Density and volume per atom for a set of crystals of two elements

For 9 crystals of two elements, the table gives density and volume per atom as calculated with PBEsol in VASP.

```
crystal             density (g/cm³)  volume per atom (Å³)
IrRu (WC type)                 17.8                  13.7
CaO (P6_3/mmc)                  2.9                  16.1
Ba3Ca (Cu3Au type)              3.5                  54.4
MgO (P6_3mc)                    2.8                  11.9
ZnSe (P4/nmm)                   5.4                  22.4
TiB (CsCl type)                 4.6                  10.5
MgO (CsCl type)                 3.7                   9.1
WC (Cmmm)                      14.3                  11.3
CaB6 (Pm-3m)                    2.5                  10.1
```

- The largest volume per atom in the table belongs to Ba3Ca, 54.4 Å³, the smallest to MgO (CsCl type), 9.1 Å³.
- The volume per atom does not follow the density in any clear way here.
- Dividing the mean atomic mass (in u) by the volume per atom (in Å³) and multiplying by 1.6605 gives the density in g/cm³.
- The 3 crystals that contain calcium have a mean volume per atom of 26.9 Å³, the others one of 13.2 Å³.